### Density of states near the Fermi level and Fermi velocity in a set of crystals of the Cu3Au type

The density of states near the Fermi level and Fermi velocity shown here for 17 crystals of the Cu3Au type were obtained by calculation, with PBE as the method and FLEUR as the program. The crystal structures were relaxed beforehand with PBEsol.

```
crystal  DOS within 0.2 eV of the Fermi level (states/eV per atom)  mean Fermi velocity (×10⁵ m/s)
Zn3W                                                           0.2                            5.91
Ag3Hg                                                          0.3                           13.27
AlAu3                                                          0.3                           10.87
LiAl3                                                          0.3                           11.55
ZnGa3                                                          0.3                           15.41
Mg3In                                                          0.4                           10.45
GaFe3                                                          0.5                            2.71
LuPd3                                                          0.6                            4.18
GdPt3                                                          0.7                            4.17
Fe3Si                                                          0.8                            2.25
Ni3Sb                                                          0.9                            2.65
Mg3Sc                                                          0.9                            4.32
CoAu3                                                          1.1                            2.69
Mn3Ga                                                          1.4                            2.07
AlCo3                                                          1.5                            1.63
Ti3Au                                                          1.6                            1.92
Li3Ti                                                          1.7                            1.29
```

The density of states near the Fermi level spans from 0.2 states/eV per atom for Zn3W up to 1.7 states/eV per atom for Li3Ti. If we compare the density of states near the Fermi level with the Fermi velocity, the one generally rises as the other falls, though not in every case. Mg3Sc does not fit this tendency: its density of states near the Fermi level is higher than that of GaFe3 (0.9 states/eV per atom against 0.5 states/eV per atom), yet its Fermi velocity is higher (4.32 ×10⁵ m/s against 2.71 ×10⁵ m/s).